The 11 crystals of two elements in the table below were treated with BLYP in VASP 6.6.1, and their calculated volume per atom and density are listed. Unlike the other columns, the mean atomic mass is obtained from the formula rather than from the calculations.

```
crystal,structure,volume per atom (Å³),mean atomic mass (u),density (g/cm³)
Au2Pb,cubic Laves,24.28,200,13.70
PbTe,rock salt,38.29,167,7.26
Ta3Cu,I4/mmm,17.68,152,14.24
CuPt,P4/nmm,14.77,129,14.54
InPd,CsCl type,19.55,111,9.40
NbTe,WC type,23.30,110,7.86
YSb,rock salt,31.53,105,5.55
TiTe,rock salt,24.24,88,6.01
Al2Au,antifluorite,19.37,84,7.17
AlCl,rock salt,31.59,31,1.64
TiC,WC type,11.19,30,4.44
```

Of the crystals considered, CuPt has the highest density, at 14.54 g/cm³, whereas AlCl, at 1.64 g/cm³, has the lowest. In general, the density tends to be higher where the mean atomic mass is higher. This tendency is not without exceptions. Au2Pb has a higher mean atomic mass than CuPt (200 u against 129 u), yet its density is lower (13.70 g/cm³ against 14.54 g/cm³). Its heavier atoms notwithstanding, Au2Pb is less dense than CuPt. This follows from the greater room each atom occupies in Au2Pb: 24.28 Å³, against 14.77 Å³.

With BLYP, calculated volumes are generally a little too large, which makes the densities slightly too low.